**Longitudinal speed of sound, density, transverse speed of sound and bulk modulus, computed for crystals that contain selenium**

So what's in the table: 11 crystals that contain selenium, with longitudinal speed of sound, density, transverse speed of sound and bulk modulus for each, worked out using SevenNet-l3i5 in SevenNet.

| crystal | structure | longitudinal speed of sound (km/s) | density (g/cm³) | transverse speed of sound (km/s) | bulk modulus (GPa) |
|---|---|---|---|---|---|
| LiGaSe2 | Ima2 | 3.5 | 4.1 | 1.8 | 32.6 |
| ScGa2InSe6 | P-3m1 | 2.7 | 4.9 | 1.4 | 23.3 |
| Nb5Se4 | I4/m | 4.2 | 7.5 | 2.0 | 92.2 |
| Sn3PbSeS3 | Immm | 3.8 | 5.9 | 2.0 | 52.9 |
| HfSi3Se8 | C2/m | 3.8 | 5.5 | 2.1 | 46.4 |
| Al3Ga5Te2Se2S4 | P1 | 3.4 | 3.7 | 1.8 | 27.7 |
| Cd4Te2SeS | P3m1 | 3.2 | 5.3 | 1.5 | 38.4 |
| Mg3ZnSe4 | Cm | 4.4 | 3.6 | 2.2 | 46.8 |
| La4Se3SO4 | Cm | 4.5 | 5.9 | 2.3 | 77.0 |
| LaTaSe2O2 | R-3m | 4.6 | 7.4 | 2.1 | 113.7 |
| WSe3O12 | R-3 | 6.4 | 6.0 | 4.2 | 105.8 |

There's a general trend here: the higher the density, the higher the bulk modulus, more or less. One exception is ScGa2InSe6 against Mg3ZnSe4: ScGa2InSe6 has the higher density (4.9 g/cm³ versus 3.6 g/cm³), but its bulk modulus is lower, 23.3 GPa versus 46.8 GPa.